## Summary of substitution energy, change in volume per atom and distance to the site's neighbours for chlorine-doped crystals

This memo covers 20 chlorine-doped crystals. Their substitution energy, change in volume per atom and distance to the site's neighbours were calculated with MACE 0.3.16 using MACE-MPA-0, and the results are tabulated below.

```
crystal      crystal structure                      defect  substitution energy (eV)  change in volume (%)  mean distance to neighbours (Å)
MgHgTe2                  I-42d  Cl-doped, cell of 40 atoms                      -1.1                 0.548                             3.16
Cd3Hg3Se4S2               P3m1  Cl-doped, cell of 36 atoms                      -0.5                 1.004                             3.01
SrGa2Te2Se2               Cccm  Cl-doped, cell of 28 atoms                      -0.5                 0.033                             2.99
HgSe               zinc blende  Cl-doped, cell of 32 atoms                      -0.5                 1.250                             2.97
MnZn2Te3                  Imm2  Cl-doped, cell of 36 atoms                      -0.7                 0.280                             2.95
Hf5Te4                    I4/m  Cl-doped, cell of 27 atoms                       0.5                -1.282                             2.95
Cd3TeSeS                  P3m1  Cl-doped, cell of 36 atoms                      -0.1                 1.528                             2.95
Cd3SeS2                   P3m1  Cl-doped, cell of 24 atoms                      -0.2                 1.200                             2.83
La2CuO4                 I4/mmm  Cl-doped, cell of 35 atoms                       1.8                 2.743                             2.71
Al2CdS4                 spinel  Cl-doped, cell of 28 atoms                      -0.2                 0.596                             2.67
HfTiSbP                 P6_3mc  Cl-doped, cell of 32 atoms                       2.0                 0.443                             2.64
PbO2                      Pa-3  Cl-doped, cell of 24 atoms                       0.6                 4.660                             2.63
ZrHfN2                    Pmma  Cl-doped, cell of 32 atoms                       3.8                 2.722                             2.47
SnO2                  P4_2/mnm  Cl-doped, cell of 24 atoms                       3.1                 5.689                             2.47
Sr2RuO4                 I4/mmm  Cl-doped, cell of 35 atoms                       1.5                 2.945                             2.45
ZrO2                  P4_2/nmc  Cl-doped, cell of 24 atoms                       4.8                 5.046                             2.39
In2FeS4                 spinel  Cl-doped, cell of 28 atoms                      -0.7                 0.909                             2.35
RhIr3O8                   Cmmm  Cl-doped, cell of 24 atoms                       2.4                 3.800                             2.21
Al2O3                     R-3c  Cl-doped, cell of 40 atoms                       6.3                 3.803                             2.21
La2Si2O7                P2_1/m  Cl-doped, cell of 44 atoms                       3.4                 2.519                             2.10
```

A larger distance to the site's neighbours tends to go with a lower substitution energy, although not in every case. This does not hold for every pair. Cl-doped La2CuO4 has the larger distance to the site's neighbours (2.71 Å against 2.35 Å for Cl-doped In2FeS4), yet its substitution energy is higher: 1.8 eV against -0.7 eV.

Cl-doped Al2O3 shows the highest substitution energy in the table, at 6.3 eV, whilst Cl-doped MgHgTe2 shows the lowest, at -1.1 eV. Although the distance to the site's neighbours of Cl-doped ZrO2 (2.39 Å) is close to that of Cl-doped In2FeS4 (2.35 Å), their substitution energies differ markedly: 4.8 eV against -0.7 eV. The 8 crystals that contain oxygen have a mean substitution energy of 3.0 eV, against 0.1 eV for the remainder.